## Results for crystals of space group Amm2 that contain hydrogen: lattice parameter c, lattice parameter b and mean nearest-neighbour distance

The table lists the lattice parameter c, lattice parameter b and mean nearest-neighbour distance of 6 crystals of space group Amm2 that contain hydrogen, which we calculate with LDA in the unnamed code. The column for the mean atomic mass follows from each formula and needs no calculation.

| crystal | c (Å) | b (Å) | mean atomic mass (u) | mean nearest-neighbour distance (Å) |
|---|---|---|---|---|
| YTi2CoH6 | 10.7751 | 3.56 | 25 | 1.7862 |
| YV2CoH6 | 10.4224 | 3.31 | 26 | 1.7095 |
| ScV2CoH6 | 10.3870 | 3.12 | 21 | 1.6881 |
| V2InCoH6 | 10.3570 | 3.17 | 28 | 1.6949 |
| ErV2CoH6 | 10.2071 | 3.27 | 33 | 1.7024 |
| YFe2CoH6 | 9.6592 | 3.36 | 27 | 1.6723 |

Sorting by lattice parameter c, we find that the mean nearest-neighbour distance mostly rises along with it. A comparison of ScV2CoH6 and ErV2CoH6 runs against this tendency. ScV2CoH6 has the larger lattice parameter c of the two (10.3870 Å against 10.2071 Å), while its mean nearest-neighbour distance (1.6881 Å) is smaller than that of ErV2CoH6 (1.7024 Å). The largest value of the lattice parameter c belongs to YTi2CoH6 (10.7751 Å) and the smallest to YFe2CoH6 (9.6592 Å).